**Computed maximum gap near the Fermi level and change in volume per atom for a set of point defects in crystals that contain phosphorus**

For 9 point defects in crystals that contain phosphorus, the maximum gap near the Fermi level and change in volume per atom were calculated with PBEsol in the unnamed plane-wave code, and the table gathers the results.

| crystal | crystal structure | defect | max. gap near the Fermi level (eV) | change in volume (%) |
|---|---|---|---|---|
| CdP2 | Pna2_1 | Pb-doped, cell of 24 atoms | 0.502 | 3.74 |
| Mg2Si2AsP3 | C2 | Sb-doped, cell of 64 atoms | 1.052 | 0.73 |
| BaLiP | P-62m | Se-doped, cell of 27 atoms | 0.632 | 0.23 |
| GaIn2P3 | P3m1 | 4.17% Si | 0.567 | 0.21 |
| AlInAsP | R3m | S-doped, +3% biaxial strain in the (0001) plane, cell of 28 atoms | 0.522 | 0.00 |
| GaP | R-3m | Ge-doped, cell of 52 atoms | 0.606 | -0.04 |
| GaIn6P7 | R3m | 5.56% Ge | 0.236 | -0.50 |
| AlGa2In3P6 | P31m | Si-doped, cell of 36 atoms | 1.088 | -1.64 |
| CdSiP2 | I-42d | 25% Ga | 0.658 | -2.15 |

No clear link between maximum gap near the Fermi level and change in volume per atom emerges from these rows. No other crystal in the table reaches the maximum gap near the Fermi level of Si-doped AlGa2In3P6, 1.088 eV, and none falls below that of GaIn6P7 with 5.56% Ge, 0.236 eV.